Calculated Poisson's ratio and estimated Vickers hardness for crystals of space group R3m

This table gathers calculated Poisson's ratio and estimated Vickers hardness for 18 crystals of space group R3m. The calculations were done in VASP 6.6.1 with PBEsol.

\begin{tabular}{lrr}
\hline
crystal & Poisson's ratio & estimated Vickers hardness (GPa) \\
\hline
InBAs2 & 0.3006 & 5.03 \\
AlInAs2 & 0.2827 & 4.84 \\
AlB4As2P3 & 0.2150 & 13.59 \\
InBSbP & 0.2495 & 6.98 \\
Al2Ga2InAs5 & 0.2625 & 5.58 \\
InBP2 & 0.2875 & 6.45 \\
Al5As2P3 & 0.2732 & 6.52 \\
AlGaIn3P5 & 0.2813 & 5.62 \\
Al3In2As3P2 & 0.2814 & 5.38 \\
AlBP2 & 0.2281 & 10.83 \\
In5Sb3As2 & 0.3023 & 3.20 \\
Ga2AsP & 0.2413 & 7.26 \\
AlInP2 & 0.2853 & 5.74 \\
B2PN & 0.1746 & 27.88 \\
AlGa2In2As5 & 0.2800 & 4.89 \\
AlGa3SbAs3 & 0.2533 & 5.80 \\
GaIn4As5 & 0.2907 & 4.21 \\
Ga4In3Sb7 & 0.2792 & 3.66 \\
\hline
\end{tabular}

In5Sb3As2 has the highest Poisson's ratio here, 0.3023, while B2PN has the lowest Poisson's ratio, 0.1746. As a rule of thumb for this table, the Poisson's ratio is lower in crystals whose estimated Vickers hardness is higher. InBP2 and Ga4In3Sb7 go against this. Although InBP2 has the higher estimated Vickers hardness of the two, 6.45 GPa against 3.66 GPa, its Poisson's ratio is higher, 0.2875 against 0.2792. Likewise, AlInP2 has a higher estimated Vickers hardness than AlGa2In2As5 (5.74 GPa and 4.89 GPa, respectively), while its Poisson's ratio is higher (0.2853 against 0.2800). Averaged over the 12 crystals that contain indium, the Poisson's ratio is 0.2819. For the rest it is 0.2309.